Here are 9 films that contain indium with their ionisation energy, minimum direct gap and electron affinity. Every value comes from an r2SCAN calculation run in VASP 6.6.1.

\begin{tabular}{lrrrrr}
\hline
crystal & crystal structure & film & ionisation energy (eV) & minimum direct gap (eV) & electron affinity (eV) \\
\hline
ZnIn2Se4(101) & I-42m & 5.1 Å & 6.5 & 1.9 & 4.799 \\
In3P2N(11-20) & P3m1 & 7.9 Å & 5.4 & 1.1 & 4.445 \\
InGaZnO4(11-20) & R3m & 8.2 Å & 6.2 & 2.0 & 4.343 \\
Al2Ga3InSb6(010) & Cm & 19.7 Å & 4.8 & 0.8 & 4.043 \\
Al2In3As3P2(11-20) & R3m & 8.3 Å & 5.5 & 1.8 & 3.886 \\
AlGaInP3(010) & Cm & 3.9 Å & 5.9 & 2.5 & 3.581 \\
GaInAs2(11-20) & R3m & 4.2 Å & 5.4 & 2.1 & 3.518 \\
Al2GaInN4(100) & I-4 & 4.5 Å & 4.6 & 1.1 & 3.458 \\
MgInBr3(001) & Pnma & 7.6 Å & 6.4 & 3.7 & 2.839 \\
\hline
\end{tabular}

There is a clear tendency here for a larger minimum direct gap to come with a higher ionisation energy. Compare AlGaInP3(010) with ZnIn2Se4(101). AlGaInP3(010) has a larger minimum direct gap, 2.5 eV against 1.9 eV, and still its ionisation energy, at 5.9 eV, is lower than that of ZnIn2Se4(101), at 6.5 eV. Split the table in two. The 4 crystals that contain aluminium average 5.2 eV in ionisation energy, the others 6.0 eV. ZnIn2Se4(101) has the highest ionisation energy in the table, at 6.5 eV, and Al2GaInN4(100) the lowest, at 4.6 eV.